The table below lists the net spin moment per atom and mean nearest-neighbour distance of 11 crystals that contain tin, calculated with LDA in SIESTA. Unlike the other columns, the mean atomic mass was not calculated but taken from the formula.

| crystal | structure | net moment per atom (μB) | mean nearest-neighbour distance (Å) | mean atomic mass (u) |
|---|---|---|---|---|
| VSnSe2S2 | P3m1 | 0.18 | 2.5131 | 65.29 |
| Co2NiSn | P4/mmm | 0.49 | 2.5686 | 73.82 |
| VMoSn2O8 | Imm2 | 0.20 | 1.9695 | 42.69 |
| Sr2RuSnO6 | I4/m | 0.20 | 2.0914 | 49.10 |
| Fe3Sn | Cu3Au type | 1.58 | 2.6226 | 71.56 |
| CoCuAu4Sn2 | I4mm | 0.14 | 2.7029 | 143.47 |
| V2MoSnO8 | Immm | 0.27 | 1.9386 | 37.04 |
| NbFeSn2O6 | P4/mmm | 0.25 | 2.0549 | 48.22 |
| HfIn2Cu2SnO8 | Imm2 | 0.01 | 2.0395 | 55.85 |
| MnSnO3 | R-3 | 0.99 | 2.0620 | 44.33 |
| VSn3O8 | Immm | 0.08 | 1.9690 | 44.59 |

Fe3Sn has the largest net spin moment per atom in the table, 1.58 μB, and HfIn2Cu2SnO8 the smallest, 0.01 μB. The mean nearest-neighbour distance does not follow the net spin moment per atom in any obvious pattern here.